For 9 films that contain tantalum we calculated the work function and density of states near the Fermi level with vdW-DF-cx, using VASP, and the results are collected in the table below. Before the calculations, the structures were relaxed with a different method, PBEsol.

```
crystal            crystal structure                    film  work function (eV)  DOS within 0.2 eV of the Fermi level (states/eV per atom)
Ta2V(110)                     I4/mmm                  11.2 Å                4.86                                                       1.39
TiTaSiC(11-20)                     –   7 Å, C at the surface                4.81                                                       0.62
TiTaSiGe(11-20)                    –  7 Å, Ge at the surface                4.67                                                       0.80
TiTaSi2(11-20)                     –  7 Å, Si at the surface                4.65                                                       0.77
Ta3Co2Mo(110)                   Fmm2                   8.5 Å                4.51                                                       1.05
TaNbN2(10-10)                  P-3m1                  10.0 Å                4.37                                                       0.38
TaSi2(0001)                   P6_222                   6.6 Å                4.36                                                       0.85
Hf3Ta2W5C5(11-20)                  –  8 Å, Ta at the surface                4.03                                                       0.59
TiTaAlSi(11-20)                    –  7 Å, Al at the surface                3.79                                                       0.92
```

The largest work function in the table belongs to Ta2V(110), at 4.86 eV, while TiTaAlSi(11-20) has the smallest, at 3.79 eV. Within this table, the work function and the density of states near the Fermi level show no clear relation to each other. TaNbN2(10-10) and TaSi2(0001) have nearly the same work function (4.37 eV and 4.36 eV), yet their density of states near the Fermi level differs clearly, 0.38 states/eV per atom against 0.85 states/eV per atom.